Here are 6 crystals of space group C2/m with their effective electron mass and refractive index at 193 nm. The values come from PBEsol calculations run in VASP. The mean atomic mass is taken from the formula, not from any of the calculations.

| crystal | mean atomic mass (u) | electron mass (mₑ) | refractive index at 193 nm |
|---|---|---|---|
| ZrW2O8 | 53.35 | 0.790 | 2.0 |
| Ta2O5 | 63.13 | 0.723 | 1.9 |
| Sc2Ge2O7 | 31.56 | 0.586 | 2.4 |
| Sc2AlAg3O6 | 44.71 | 0.551 | 1.6 |
| ScAl2Ag3O6 | 43.21 | 0.510 | 1.4 |
| Ba2TaBiO6 | 76.06 | 0.473 | 1.8 |

As a rule, a higher refractive index at 193 nm goes along with a larger effective electron mass in this table, though it doesn't hold for every pair. Sc2Ge2O7 doesn't fit that tendency. Its refractive index at 193 nm is higher than that of ZrW2O8 (2.4 against 2.0), yet its effective electron mass is smaller (0.586 mₑ against 0.790 mₑ). The highest refractive index at 193 nm here belongs to Sc2Ge2O7, at 2.4. The lowest refractive index at 193 nm belongs to ScAl2Ag3O6, at 1.4.